The shear modulus, lattice parameter b and lattice parameter a of crystals of space group P1

For 11 crystals of space group P1, the shear modulus, lattice parameter b and lattice parameter a were calculated with rigid-ion Morse using LAMMPS, and the results are given in the following table. Unlike the other columns, the mean atomic mass was taken from the formula rather than calculated.

```
crystal         shear modulus (GPa)  b (Å)   a (Å)  mean atomic mass (u)
TiSiSnO6                       34.0   5.39  5.1019                  32.3
CaMgGe4O10                     73.0   5.58  5.2894                  32.2
Ba4Si3GeO12                    19.9   5.75  4.6311                  44.9
Ba4SiGe3O12                    17.9   5.84  4.6628                  49.4
Li4Si3GeO10                    39.5   5.87  4.8818                  19.1
Li2TiCoO4                      55.5   5.92  5.0687                  23.1
Li2Al2Si3GeO12                 63.2   6.28  5.3839                  20.8
Li2Al2SiGe3O12                 51.4   6.46  5.5656                  25.3
Mg4SiGe2SnO12                  53.9   6.46  6.0929                  29.1
Li2Sc2SiGe3O12                 56.7   6.75  5.5837                  27.1
MgZn3Si2Ge2O12                 37.6   6.87  5.3821                  30.7
```

The lattice parameter b and the lattice parameter a generally rose together: a larger lattice parameter b mostly went with a larger lattice parameter a. This tendency did not hold for Ba4SiGe3O12 and TiSiSnO6. Although Ba4SiGe3O12 had the larger lattice parameter b (5.84 Å against 5.39 Å), its lattice parameter a of 4.6628 Å was smaller than the 5.1019 Å of TiSiSnO6. The lattice parameter b ranged from 5.39 Å for TiSiSnO6 to 6.87 Å for MgZn3Si2Ge2O12.